Computed density of states near the Fermi level and distance to the site's neighbours for yttrium-doped crystals

Listed below are 10 yttrium-doped crystals together with their density of states near the Fermi level and distance to the site's neighbours. These values were obtained from PBEsol calculations in Quantum ESPRESSO.

```
crystal    crystal structure                     defect  DOS within 0.4 eV of the Fermi level (states/eV per atom)  mean distance to neighbours (Å)
Ba3N                P6_3/mcm  Y-doped, cell of 24 atoms                                                        0.9                            2.177
NbSiC2                  P3m1  Y-doped, cell of 36 atoms                                                        0.3                            2.307
Ba2CuHgO4             P4/mmm  Y-doped, cell of 32 atoms                                                        0.2                            2.453
LaC2                  I4/mmm  Y-doped, cell of 24 atoms                                                        0.3                            2.687
Ru                       hcp  Y-doped, cell of 36 atoms                                                        0.8                            2.761
LaCu2                 P6/mmm  Y-doped, cell of 36 atoms                                                        0.7                            3.037
ZrZn2            cubic Laves  Y-doped, cell of 24 atoms                                                        0.9                            3.099
SrPd2As2              I4/mmm  Y-doped, cell of 25 atoms                                                        0.4                            3.299
BaSi2                 P6/mmm  Y-doped, cell of 36 atoms                                                        0.5                            3.308
CaSi                    Cmcm  Y-doped, cell of 32 atoms                                                        0.5                            3.407
```

The density of states near the Fermi level and the distance to the site's neighbours of these crystals do not appear to be related in any clear way.